Table of effective electron mass and effective hole mass for crystals that contain sodium

The data set covers 7 crystals that contain sodium. For each of them the effective electron mass and effective hole mass were calculated in Quantum ESPRESSO with r2SCAN, and the results are listed in the table. The crystal structures used here had already been relaxed with PBE before these calculations were run.

\begin{tabular}{lrr}
\hline
crystal & electron mass (mₑ) & hole mass (mₑ) \\
\hline
NaS (P6\_3/mmc) & 0.51 & 1.0 \\
Ba2NaLiPd2H6 (P-3m1) & 0.48 & 0.6 \\
Na3ClO (Pm-3m) & 0.38 & 2.0 \\
Na3I2Cl (P-3m1) & 0.35 & 0.9 \\
Na3BrO (Pm-3m) & 0.32 & 1.7 \\
Na3IO (Pm-3m) & 0.30 & 1.5 \\
Na2ZnS2 (Ibam) & 0.27 & 0.8 \\
\hline
\end{tabular}

The effective electron mass is largest for NaS, with 0.51 mₑ, and smallest for Na2ZnS2, with 0.27 mₑ. There is no evident connection between the effective hole mass and the effective electron mass of the crystals listed here.